The table below holds calculated values of volume per atom and density for 10 crystals of space group P-3m1 that contain oxygen. All of them come from PBE runs in VASP.

```
crystal  volume per atom (Å³)  density (g/cm³)
Be2H3O                  10.18             1.01
Zn2O5                   11.76             4.25
Al3O2                   12.63             2.97
ZrOF2                   12.70             4.75
Ga3O2                   13.48             5.94
Ga2SnO                  17.51             6.50
Li3ZrO                  17.62             2.41
In3O2                   18.62             6.71
Sb3O2                   19.88             6.64
La2TaO2                 21.65             7.53
```

Of all entries, La2TaO2 reaches the largest volume per atom (21.65 Å³), while Be2H3O stays at the smallest (10.18 Å³). A higher density tends to go with a larger volume per atom. Compare ZrOF2 with Li3ZrO: ZrOF2 has the higher density (4.75 g/cm³ versus 2.41 g/cm³) but the smaller volume per atom (12.70 Å³ versus 17.62 Å³). The relation we use is simple: density equals mean atomic mass over volume per atom. In units of u and Å³, a factor of 1.6605 turns this into g/cm³. The volume per atom increases steadily along Al3O2 12.63 Å³, Ga3O2 13.48 Å³, In3O2 18.62 Å³, where only one element moves down its group. With PBE, volumes usually turn out slightly larger than measured, so the densities fall slightly short.